Point defects in crystals that contain cadmium, computed distance to the site's neighbours, change in volume per atom and density of states near the Fermi level

The following table contains the distance to the site's neighbours, change in volume per atom and density of states near the Fermi level of 17 point defects in crystals that contain cadmium. All values are calculated, using PBEsol in the unnamed code.

```json
[
  {"crystal": "RbCd4As3", "crystal structure": "R-3m", "defect": "8.33% C", "mean distance to neighbours (Å)": 2.22, "change in volume (%)": -2.3, "DOS within 0.4 eV of the Fermi level (states/eV per atom)": 0.14},
  {"crystal": "Cd2SnSeS2", "crystal structure": "I4mm", "defect": "Ga-doped, cell of 30 atoms", "mean distance to neighbours (Å)": 2.57, "change in volume (%)": -1.6, "DOS within 0.4 eV of the Fermi level (states/eV per atom)": 0.12},
  {"crystal": "Cd2SnSe2S", "crystal structure": "P3m1", "defect": "12.5% Ga", "mean distance to neighbours (Å)": 2.77, "change in volume (%)": -0.8, "DOS within 0.4 eV of the Fermi level (states/eV per atom)": 0.16},
  {"crystal": "Cd4TeS3", "crystal structure": "R-3m", "defect": "Al-doped, cell of 32 atoms", "mean distance to neighbours (Å)": 2.53, "change in volume (%)": -0.7, "DOS within 0.4 eV of the Fermi level (states/eV per atom)": 0.13},
  {"crystal": "Cd3Ni3S4", "crystal structure": "Pm", "defect": "25% P", "mean distance to neighbours (Å)": 2.08, "change in volume (%)": -0.6, "DOS within 0.4 eV of the Fermi level (states/eV per atom)": 0.49},
  {"crystal": "CaCdBiF", "crystal structure": "P4/nmm", "defect": "Sn-doped, cell of 32 atoms", "mean distance to neighbours (Å)": 2.88, "change in volume (%)": -0.3, "DOS within 0.4 eV of the Fermi level (states/eV per atom)": 0.12},
  {"crystal": "Cd3Pd", "crystal structure": "Cu3Au type", "defect": "Fe-doped, cell of 32 atoms", "mean distance to neighbours (Å)": 2.93, "change in volume (%)": -0.3, "DOS within 0.4 eV of the Fermi level (states/eV per atom)": 0.38},
  {"crystal": "CdAg5Sn2", "crystal structure": "Pmm2", "defect": "Hg-doped, cell of 32 atoms", "mean distance to neighbours (Å)": 3.02, "change in volume (%)": 0.2, "DOS within 0.4 eV of the Fermi level (states/eV per atom)": 0.28},
  {"crystal": "CdSe", "crystal structure": "rock salt", "defect": "In-doped, cell of 54 atoms", "mean distance to neighbours (Å)": 2.78, "change in volume (%)": 0.3, "DOS within 0.4 eV of the Fermi level (states/eV per atom)": 0.20},
  {"crystal": "Sr2Cd5Pt5", "crystal structure": "Amm2", "defect": "16.7% Ba", "mean distance to neighbours (Å)": 3.55, "change in volume (%)": 0.6, "DOS within 0.4 eV of the Fermi level (states/eV per atom)": 0.41},
  {"crystal": "Cd2Co3Ni3N2", "crystal structure": "Pmmm", "defect": "25% O", "mean distance to neighbours (Å)": 1.94, "change in volume (%)": 1.1, "DOS within 0.4 eV of the Fermi level (states/eV per atom)": 0.85},
  {"crystal": "LiZn3CdPt3", "crystal structure": "P-4m2", "defect": "Ag-doped, cell of 32 atoms", "mean distance to neighbours (Å)": 2.75, "change in volume (%)": 1.2, "DOS within 0.4 eV of the Fermi level (states/eV per atom)": 0.34},
  {"crystal": "AlCd2AgTe4", "crystal structure": "Pmm2", "defect": "I-doped, cell of 32 atoms", "mean distance to neighbours (Å)": 3.05, "change in volume (%)": 1.4, "DOS within 0.4 eV of the Fermi level (states/eV per atom)": 0.09},
  {"crystal": "CdCu2SnTe2Se2", "crystal structure": "Fmm2", "defect": "Ag-doped, cell of 32 atoms", "mean distance to neighbours (Å)": 2.65, "change in volume (%)": 1.4, "DOS within 0.4 eV of the Fermi level (states/eV per atom)": 0.16},
  {"crystal": "ZnCdO2", "crystal structure": "R-3m", "defect": "7.14% Cl", "mean distance to neighbours (Å)": 2.56, "change in volume (%)": 5.7, "DOS within 0.4 eV of the Fermi level (states/eV per atom)": 0.04},
  {"crystal": "Cd3SeS2", "crystal structure": "P-3m1", "defect": "25% Bi", "mean distance to neighbours (Å)": 3.13, "change in volume (%)": 6.8, "DOS within 0.4 eV of the Fermi level (states/eV per atom)": 0.14},
  {"crystal": "CdO", "crystal structure": "rock salt", "defect": "12.5% As", "mean distance to neighbours (Å)": 2.53, "change in volume (%)": 8.6, "DOS within 0.4 eV of the Fermi level (states/eV per atom)": 0.28}
]
```

Comparing the density of states near the Fermi level with the distance to the site's neighbours across the table reveals no clear pattern.